## The product of resistivity and mean free path and electron mean free path at 300 K of crystals that contain molybdenum

Below you will find 10 crystals that contain molybdenum. Their product of resistivity and mean free path and electron mean free path at 300 K were calculated with PBEsol, and the unnamed code was the program used. Only the mean atomic mass is not calculated here. It is simply derived from the formula of each crystal.

```
crystal    structure  resistivity × mean free path (×10⁻¹⁶ Ω m²)  mean atomic mass (u)  electron mean free path at 300 K (nm)
Ti2RuMo      Heusler                                       5.855                  73.2                                      7
Ti3MoSi2        Fmm2                                      13.133                  49.3                                      4
AlCu2Mo3      P4/mmm                                      10.239                  73.7                                      6
CuPtMo2         Pmm2                                      11.807                 112.6                                      6
W3Mo          P4/mmm                                       7.689                 161.9                                     16
Ti3Rh2Mo      P4/mmm                                      12.796                  74.2                                      5
TaMo3          Fm-3m                                       7.384                 117.2                                     14
Ti2RuMoN2       Imm2                                      18.834                  53.5                                      6
NbWMo           I4mm                                       8.707                 124.2                                     24
NbMo            Cmmm                                       6.329                  94.4                                     14
```

Looking down the column, Ti2RuMoN2 has the largest product of resistivity and mean free path in the table (18.834 ×10⁻¹⁶ Ω m²), while Ti2RuMo has the smallest (5.855 ×10⁻¹⁶ Ω m²). One trend stands out: when the product of resistivity and mean free path is larger, the electron mean free path at 300 K is in most cases shorter.

Looking closely, NbWMo and Ti2RuMo do not fit the pattern. The product of resistivity and mean free path is 8.707 ×10⁻¹⁶ Ω m² for NbWMo and 5.855 ×10⁻¹⁶ Ω m² for Ti2RuMo, while the electron mean free path at 300 K is 24 nm for NbWMo and 7 nm for Ti2RuMo, so the electron mean free path at 300 K of NbWMo is longer. Another counterexample comes from Ti2RuMoN2 and Ti3Rh2Mo. If you look at the product of resistivity and mean free path, Ti2RuMoN2 has the larger value (18.834 ×10⁻¹⁶ Ω m² against 12.796 ×10⁻¹⁶ Ω m²). Now look at the electron mean free path at 300 K. Here Ti2RuMoN2 has 6 nm and Ti3Rh2Mo has 5 nm, so the electron mean free path at 300 K of Ti2RuMoN2 is longer than that of Ti3Rh2Mo.